# Calculated minimum direct gaps of crystals that contain sulfur

For 10 crystals that contain sulfur, the minimum direct gaps were calculated with mBJ using VASP, and the results are given below. These calculations start from structures relaxed with another method, r2SCAN. Mean atomic masses are taken from the formulas, while all other values are calculated.

```
crystal             mean atomic mass (u)  minimum direct gap (eV)
La2ScAlS6 (P4/mmm)                 54.21                     1.16
TlAgS (Pnma)                      114.77                     0.95
AlInCdTe2S2 (C2)                   81.93                     2.04
MgAg2SnTe3S (Cc)                   96.70                     0.57
Zn3SO2 (Cmc2_1)                    43.37                     3.08
Pb7Te3Se3S (Cm)                   150.16                     1.02
ZnCd2SeS2 (Imm2)                   72.22                     2.57
HfZnAu2S4 (I-42m)                  95.76                     1.73
Au2S3 (Fdd2)                       98.02                     0.73
HfZnCu2S4 (I-42m)                  62.40                     1.66
```

Crystals with a higher mean atomic mass mostly have a smaller minimum direct gap, though not without exception. Against this tendency, AlInCdTe2S2 combines a higher mean atomic mass than La2ScAlS6 (81.93 u against 54.21 u) with a minimum direct gap that is larger (2.04 eV against 1.16 eV). The mean minimum direct gap is 2.26 eV among the 4 crystals that contain zinc and 1.08 eV among the others.